**Films with (11-20) faces and their surface energy, electron affinity and band gap**

Listed here are 9 films with (11-20) faces together with their surface energy, electron affinity and band gap. The calculations used PBEsol as implemented in Quantum ESPRESSO 7.5.

```
crystal          crystal structure    film  surface energy (J/m²)  electron affinity (eV)  band gap (eV)
TiSiC2(11-20)                 P3m1   4.9 Å                   2.24                    3.87           0.44
GaAlN2(11-20)                 R-3m   8.8 Å                   2.58                    4.27           0.46
Na2PdC2(11-20)               P-3m1   8.9 Å                   0.44                    3.15           0.60
Si3SnC4(11-20)                P3m1   6.4 Å                   2.20                    4.56           0.76
GaAgO2(11-20)                 P3m1   7.8 Å                  −0.05                    5.25           0.83
Tl3AsSe3(11-20)                R3m  14.6 Å                   0.26                    3.80           0.84
Y2ScInN4(11-20)               R-3m   6.7 Å                   2.05                    2.60           1.02
ZnHgSeS(11-20)                P3m1   8.1 Å                   0.21                    4.49           1.30
MgHgTeSe(11-20)                R3m   6.7 Å                   0.30                    4.02           1.36
```

On the whole, surface energy runs against band gap: where the band gap is larger, the surface energy tends to be lower. MgHgTeSe(11-20) and GaAgO2(11-20) go against this: MgHgTeSe(11-20) has the larger band gap of the two (1.36 eV against 0.83 eV), yet its surface energy is higher, 0.30 J/m² against −0.05 J/m². For the 3 entries that contain selenium, the mean band gap comes to 1.17 eV, while the rest come to 0.69 eV. Of all entries, MgHgTeSe(11-20) has the largest band gap (1.36 eV) and TiSiC2(11-20) the smallest (0.44 eV).